# Density of states near the Fermi level and distance to the site's neighbours in a set of point defects in crystals that contain tungsten

For this report, the density of states near the Fermi level and distance to the site's neighbours of 12 point defects in crystals that contain tungsten were calculated with r2SCAN using VASP, and the results are collected in the following table.

```
crystal   crystal structure                      defect  DOS within 0.4 eV of the Fermi level (states/eV per atom)  mean distance to neighbours (Å)
WMoN2                 P-6m2                    16.7% Sn                                                      0.466                             2.69
WSi2                 I4/mmm  Mo-doped, cell of 27 atoms                                                      0.258                             2.66
HfNbWC3                P3m1                     16.7% N                                                      0.320                             2.29
WMo2              CdI2 type  Zr-doped, cell of 27 atoms                                                      0.531                             2.79
Ru6WMo                P-6m2                    8.33% Ag                                                      0.791                             2.75
WMoAs2P2                 Cm                    12.5% Te                                                      0.240                             2.64
WO2                  rutile                       25% N                                                      0.427                             1.98
Ta3WMo2                Amm2                    12.5% Ag                                                      0.735                             2.98
TiTaW2                P-3m1                    11.1% Hf                                                      0.954                             3.00
Al5W3                  Pmmm                      10% Cd                                                      0.547                             2.85
W3Mo5N8                P3m1                     12.5% O                                                      0.434                             2.30
WMo7N8                 Pmm2  Ta-doped, cell of 32 atoms                                                      0.360                             2.23
```

The density of states near the Fermi level and the distance to the site's neighbours appear to be linked, since a higher density of states near the Fermi level generally comes with a larger distance to the site's neighbours in this set. When WO2 with 25% N and WMoAs2P2 with 12.5% Te are compared, the tendency is reversed: WO2 with 25% N has the higher density of states near the Fermi level, 0.427 states/eV per atom against 0.240 states/eV per atom, yet its distance to the site's neighbours is smaller, 1.98 Å against 2.64 Å. This is not the only exception, as the values for Ru6WMo with 8.33% Ag and Al5W3 with 10% Cd show too: at 0.791 states/eV per atom, the density of states near the Fermi level of Ru6WMo with 8.33% Ag is higher than the 0.547 states/eV per atom of Al5W3 with 10% Cd, but the distance to the site's neighbours of Ru6WMo with 8.33% Ag, 2.75 Å, is smaller than the 2.85 Å of Al5W3 with 10% Cd. The two ends of the range of density of states near the Fermi level are TiTaW2 with 11.1% Hf, with the highest density of states near the Fermi level of 0.954 states/eV per atom, and WMoAs2P2 with 12.5% Te, with the lowest density of states near the Fermi level of 0.240 states/eV per atom.